Below are the effective hole mass and minimum direct gap of 15 crystals that contain hafnium. All values come from LDA calculations run in SIESTA 5.4.2. For the structures, we relied on a prior relaxation with PBEsol.

| crystal | structure | hole mass (mₑ) | minimum direct gap (eV) |
|---|---|---|---|
| ZrHfGe2O8 | I-4m2 | 2.2 | 4.1 |
| Zr2HfO6 | P-3m1 | 0.7 | 3.6 |
| ZrHfO4 | Pmmm | 1.9 | 3.4 |
| HfSO | P2_13 | 0.6 | 3.3 |
| SrHf2SnO6 | P4/mmm | 0.5 | 2.8 |
| ZrHfPb2O6 | Pm | 0.6 | 2.8 |
| Sr2HfTiO6 | I4/m | 2.0 | 2.7 |
| SrHfAl2O6 | P4/mmm | 0.8 | 2.7 |
| HfTiO4 | P-42_1m | 2.4 | 2.4 |
| HfSnPb2O6 | P4/m | 0.5 | 2.3 |
| Hf2TiSiO8 | Cmm2 | 2.2 | 2.0 |
| HfTiO4 | Pmmm | 2.1 | 1.8 |
| HfGe2SnO8 | Cmm2 | 1.6 | 1.5 |
| HfSiGe2O8 | Pmmm | 1.8 | 1.3 |
| Zr3HfS8 | I-42m | 0.4 | 0.9 |

For the effective hole mass, the range runs from 0.4 mₑ for Zr3HfS8 up to 2.4 mₑ for HfTiO4 (P-42_1m). In this table there is no clear relation between the minimum direct gap and the effective hole mass. Among the 4 crystals that contain titanium, the mean effective hole mass comes to 2.2 mₑ. The other crystals reach a mean of 1.1 mₑ.